### Crystals of space group I-4m2: lattice parameter a and band gap

Take 10 crystals of space group I-4m2. Their lattice parameter a and band gap were worked out with MS2 in GPAW 26.7.0, and that is what the table shows.

```
crystal,a (Å),band gap (eV)
In2AgAsSe2,4.26,0.000
Al3SbAs2,4.13,1.500
GaB2P3,3.38,0.929
In3SbAs2,4.42,0.000
ZnCd2Se3,4.19,1.057
Ga3SbAs2,4.13,0.420
ZrHfSe4,5.30,0.194
AlIn2P3,4.06,1.798
AlGa2P3,3.88,1.963
Al2GaP3,3.88,1.970
```

Take Al3SbAs2 1.500 eV, Ga3SbAs2 0.420 eV, In3SbAs2 0.000 eV: only one element changes, down its group, and the band gap drops steadily along the way. If you sort by lattice parameter a, the band gaps tend to drop as you go, so a larger lattice parameter a mostly goes with a smaller band gap.

Compare AlIn2P3 with GaB2P3. The lattice parameter a is larger for AlIn2P3 (4.06 Å against 3.38 Å), but the band gap of AlIn2P3 is larger (1.798 eV against 0.929 eV). The lattice parameter a of In2AgAsSe2 is 4.26 Å and that of ZnCd2Se3 is 4.19 Å, about the same. Their band gaps, though, come out quite different: 0.000 eV and 1.057 eV.